For 7 films that contain arsenic, the table reports electron affinity, band gap and ionisation energy. All entries come from PBEsol+D3(BJ) calculations run in SIESTA. Before the calculations, each structure was relaxed with PBE.

| crystal | crystal structure | film | electron affinity (eV) | band gap (eV) | ionisation energy (eV) |
|---|---|---|---|---|---|
| Ga3Sb2As(010) | Imm2 | 19.3 Å | 4.26 | 0.21 | 4.48 |
| GaIn2SbAs2(010) | Imm2 | 19.6 Å | 4.23 | 0.27 | 4.50 |
| GaInAsP(11-20) | R3m | 10.4 Å | 4.01 | 0.99 | 5.00 |
| MgSnAs2(110) | I-42d | 6.5 Å | 4.59 | 0.49 | 5.08 |
| AlInAs2(11-20) | R3m | 6.3 Å | 4.65 | 0.48 | 5.13 |
| B2SbAs(11-20) | P3m1 | 3.6 Å | 4.21 | 1.00 | 5.20 |
| AlAs(110) | zinc blende | 4.1 Å | 3.63 | 1.96 | 5.60 |

Values of band gap range from 0.21 eV for Ga3Sb2As(010) up to 1.96 eV for AlAs(110). Sorting by band gap shows a tendency: the larger the band gap, the higher the ionisation energy, with some departures. Consider GaInAsP(11-20) and AlInAs2(11-20). Although the band gap of GaInAsP(11-20) is larger (0.99 eV against 0.48 eV), its ionisation energy is lower: 5.00 eV against 5.13 eV.